This table holds calculated values, not measured ones: the formation energy and net spin moment per atom of 12 crystals of space group I4/mmm, obtained with PBE in VASP.

| crystal | formation energy (eV/atom) | net moment per atom (μB) |
|---|---|---|
| YZn4Al4Ni4 | -0.45 | 0.00 |
| LaAl8Ni4 | -0.56 | 0.00 |
| VZn4Be8 | -0.01 | 0.00 |
| Lu12Ni2Sn3 | -0.41 | 0.00 |
| Ba3Mn4Si16 | -0.07 | 0.27 |
| LaCo2As2 | -0.76 | 0.33 |
| Sc2MnS4Cl2 | -1.27 | 0.33 |
| ZrAl8Fe4 | -0.43 | 0.37 |
| K2MgCrF6 | -2.89 | 0.40 |
| ZrHf2Cr2N5 | -1.20 | 0.54 |
| MnNi4 | 0.01 | 1.14 |
| SmFe2Sb2 | -0.27 | 2.22 |

If I sort the crystals by net spin moment per atom, the formation energies show no clear pattern along the list.

I should add that such calculations leave open whether each of these crystals can be made. Some of them exist only on paper.